We start from 12 crystals of space group R32. For each of them the table gives the maximum zone-centre phonon frequency without LO shift and volume per atom, calculated at the r2SCAN level with the unnamed code.

\begin{tabular}{lrr}
\hline
crystal & max. phonon at Γ, no LO shift (cm⁻¹) & volume per atom (Å³) \\
\hline
AlBiO3 & 628 & 12.15 \\
Au5Sn & 133 & 18.39 \\
Ag5Sn & 156 & 18.23 \\
BaHfAl2O6 & 764 & 10.81 \\
Pd3Se2 & 213 & 18.90 \\
PtRu5 & 242 & 13.76 \\
Zr3Te2S & 254 & 22.24 \\
Ti3Ta3Al2 & 308 & 16.94 \\
YAlO3 & 716 & 11.37 \\
Cu5Sn & 232 & 13.14 \\
Ta2NbN3 & 589 & 10.80 \\
Pd5Sn & 202 & 15.63 \\
\hline
\end{tabular}

Of the crystals in the table, Zr3Te2S has the largest volume per atom, 22.24 Å³, and Ta2NbN3 has the smallest, 10.80 Å³. Compare the volume per atom with the maximum zone-centre phonon frequency without LO shift: where the first is larger, the second is usually lower.

Compare Zr3Te2S with Pd5Sn. Although Zr3Te2S has the larger volume per atom of the two (22.24 Å³ against 15.63 Å³), its maximum zone-centre phonon frequency without LO shift of 254 cm⁻¹ is higher than the 202 cm⁻¹ of Pd5Sn. Averaged over the 3 crystals that contain oxygen, the volume per atom is 11.44 Å³. For the remaining crystals the average is 16.45 Å³. Consider Cu5Sn 13.14 Å³, Ag5Sn 18.23 Å³, Au5Sn 18.39 Å³. Only one element changes, down a group, and the volume per atom goes up at every step.